**A look at effective electron mass and density in crystals that contain tin**

Here are 10 crystals that contain tin, each with its effective electron mass and density. The numbers come from calculations with r2SCAN, run in VASP.

```
crystal              structure  electron mass (mₑ)  density (g/cm³)
CdSnP2                   P-4m2                0.05             4.78
SiGe2Sn3N8                  Pm                0.21             5.40
HfSnO3        cubic perovskite                0.26             8.28
Si2Ge3Sn                  Imm2                0.26             4.63
MgGe2SnO7                   C2                0.32             4.94
Ge2SnS6                     C2                0.47             3.39
Hf3SnO8                   Amm2                0.55             9.75
BaZr2SnO6                 Cmcm                0.67             6.01
Ba2SrZr2SnO9              Cmmm                0.91             6.20
Na4SnO3                     Cc                1.35             3.26
```

Knowing the effective electron mass of a crystal here says little about its density. Split the table in two. The 6 crystals that contain oxygen average 6.41 g/cm³ in density, and the remaining ones average 4.55 g/cm³. Hf3SnO8 has the highest density in the table. The lowest belongs to Na4SnO3.